# Net spin moment per atom, Fermi velocity and density for crystals of space group P4/mmm that contain ruthenium

We calculated the net spin moment per atom, Fermi velocity and density of 6 crystals of space group P4/mmm that contain ruthenium with PBE, using VASP. The values are collected below.

| crystal | net moment per atom (μB) | mean Fermi velocity (×10⁵ m/s) | density (g/cm³) |
|---|---|---|---|
| ZrRuN2 | 0.1 | 3.258 | 8.233 |
| Ti2MnRu | 0.1 | 4.154 | 7.497 |
| V2FeRu | 0.3 | 2.238 | 8.382 |
| VRuN2 | 0.1 | 2.650 | 7.905 |
| Ta2FeRu | 0.4 | 3.688 | 14.129 |
| NiAg2Ru | 0.5 | 2.753 | 10.344 |

The net spin moment per atom and the density tend to rise together: where the net spin moment per atom is larger, the density is usually higher. NiAg2Ru and Ta2FeRu break the pattern. NiAg2Ru has the larger net spin moment per atom, 0.5 μB to 0.4 μB, but its density is lower, 10.344 g/cm³ to 14.129 g/cm³. At the two ends of the density range are Ta2FeRu, with 14.129 g/cm³, and Ti2MnRu, with 7.497 g/cm³.